Below are the effective electron mass and band gap of 6 crystals of space group F-43m. These were computed, not measured. We used LDA as run in FLEUR. The crystal structures had been relaxed with PBEsol before these calculations. LDA tends to give band gaps that are smaller than measured. The results did not tell us which crystals can be made. Some of them exist only on paper.

```
crystal,electron mass (mₑ),band gap (eV)
BaSrZrTiO6,0.58,2.36
RbKAlAgF6,0.52,2.84
MgSc4ZnO8,0.56,3.50
TiSi5N8,1.43,3.09
Si5CN8,0.51,2.09
ZnGa4CdO8,0.22,2.00
```

A larger effective electron mass generally went with a larger band gap. This was a tendency, not a strict rule. BaSrZrTiO6 went against this. Its effective electron mass was larger than that of RbKAlAgF6 (0.58 mₑ against 0.52 mₑ). Yet its band gap was smaller: 2.36 eV against 2.84 eV. Of all the crystals, MgSc4ZnO8 reached the largest band gap: 3.50 eV. ZnGa4CdO8 had the smallest band gap: 2.00 eV.